**Record of band gaps for crystals of space group I-42d**

Below: band gaps for 7 crystals of space group I-42d, as calculated with LDA in PySCF. The crystal structures had been relaxed with PBEsol before these calculations. Mean atomic mass was not a result of the runs. It was worked out from each formula.

| crystal | mean atomic mass (u) | band gap (eV) |
|---|---|---|
| SiO2 | 20 | 6.17 |
| SiSn3 | 96 | 0.00 |
| CdGeAs2 | 84 | 0.00 |
| CdSiAs2 | 73 | 0.46 |
| ZnSiAs2 | 61 | 1.00 |
| AgGaS2 | 60 | 0.76 |
| CdSnAs2 | 95 | 0.00 |

Mean band gap: 0.36 eV for the 4 crystals that contain arsenic, 2.31 eV for the others. The table showed a tendency for the mean atomic mass to be lower in crystals whose band gap was larger. ZnSiAs2 and AgGaS2 were one exception. Although ZnSiAs2 had the larger band gap (1.00 eV, against 0.76 eV for AgGaS2), its mean atomic mass of 61 u was higher than the 60 u of AgGaS2.